Results for crystals of space group R-3c: maximum zone-centre phonon frequencies without LO shift

In the table below are the maximum zone-centre phonon frequencies without LO shift of 16 crystals of space group R-3c. These values were not taken from elsewhere but calculated by us with MACE-MPA-0+D3(BJ) in MACE. The mean atomic mass in the table is not a result of the calculations but follows directly from the formula.

```
crystal  mean atomic mass (u)  max. phonon at Γ, no LO shift (cm⁻¹)
MgSiO3                  20.08                                  1029
ZnCS3                   34.71                                   874
NaPO3                   20.39                                   873
TeO3                    43.90                                   771
ScAlO3                  23.99                                   759
Al2O3                   20.39                                   748
YGaO3                   41.33                                   708
LuGaO3                  58.54                                   708
AlInO3                  37.96                                   695
ScGaO3                  32.54                                   694
ZnSe3C                  62.86                                   680
LiBiO3                  52.78                                   654
ScInO3                  41.55                                   628
Rb3AuO2                 80.90                                   487
LaAlS3                  52.41                                   382
LaAlSe3                 80.56                                   283
```

On the whole, crystals with a higher maximum zone-centre phonon frequency without LO shift tend to have a lower mean atomic mass, although the trend is not without exceptions. The comparison between TeO3 and ScGaO3 runs the other way. Although the maximum zone-centre phonon frequency without LO shift of TeO3 is higher, at 771 cm⁻¹ against 694 cm⁻¹, its mean atomic mass is higher, at 43.90 u against 32.54 u.

With a maximum zone-centre phonon frequency without LO shift of 708 cm⁻¹ against 628 cm⁻¹ for ScInO3, LuGaO3 too has the higher maximum zone-centre phonon frequency without LO shift of its pair, and yet its mean atomic mass, at 58.54 u, is higher than the 41.55 u found for ScInO3. The maximum zone-centre phonon frequency without LO shift ranges from 283 cm⁻¹ for LaAlSe3 up to 1029 cm⁻¹ for MgSiO3. The values ScAlO3 759 cm⁻¹, ScGaO3 694 cm⁻¹, ScInO3 628 cm⁻¹ show the maximum zone-centre phonon frequency without LO shift falling with every step down the group of the one element that changes.